**Crystals of space group R3m: effective electron mass and density**

The table lists the effective electron mass and density of 7 crystals of space group R3m, calculated with r2SCAN+D4 in VASP.

| crystal | electron mass (mₑ) | density (g/cm³) |
|---|---|---|
| Al2Ga3As5 | 0.09 | 4.69 |
| BiSbSe3 | 0.15 | 6.67 |
| InSbSe3 | 0.20 | 5.93 |
| Al2Ga3N5 | 0.24 | 5.06 |
| ZnSiN2 | 0.26 | 4.86 |
| B2SbP | 0.31 | 4.93 |
| Sb2TeSe2 | 1.00 | 6.04 |

BiSbSe3 has the highest density, 6.67 g/cm³, and Al2Ga3As5 the lowest, 4.69 g/cm³. Across this table, effective electron mass and density are not clearly related. The 3 crystals that contain selenium have a mean density of 6.21 g/cm³, the others one of 4.88 g/cm³.